Calculations with r2SCAN, run in the unnamed code, provide the density and longitudinal speed of sound of the 11 crystals that contain arsenic below.

```
crystal             density (g/cm³)  longitudinal speed of sound (km/s)
Si3As4 (P-43m)                 4.22                                5.51
InAs (zinc blende)             5.53                                4.15
In4AsP3 (P-43m)                4.93                                4.71
InAs (rock salt)               6.87                                4.10
Al2GaAs2P (P3m1)               3.83                                6.13
Ga4SbAs2P (P-42m)              5.13                                5.03
Al3AsPN (P3m1)                 3.16                                7.11
Al3As2P (I-4m2)                3.28                                6.61
NiAs2 (Pa-3)                   7.28                                5.57
Al6SbAs4P (Cm)                 3.62                                6.00
In3AsPN (P3m1)                 5.59                                4.49
```

The density ranges from 3.16 g/cm³ for Al3AsPN to 7.28 g/cm³ for NiAs2. The table shows a tendency for the density to be lower when the longitudinal speed of sound is higher. NiAs2 runs against this trend. Its longitudinal speed of sound is higher than that of InAs (zinc blende) (5.57 km/s against 4.15 km/s), yet its density is higher (7.28 g/cm³ against 5.53 g/cm³). Among the crystals that contain aluminium, 4 in number, the density averages 3.47 g/cm³. Among the rest it averages 5.65 g/cm³.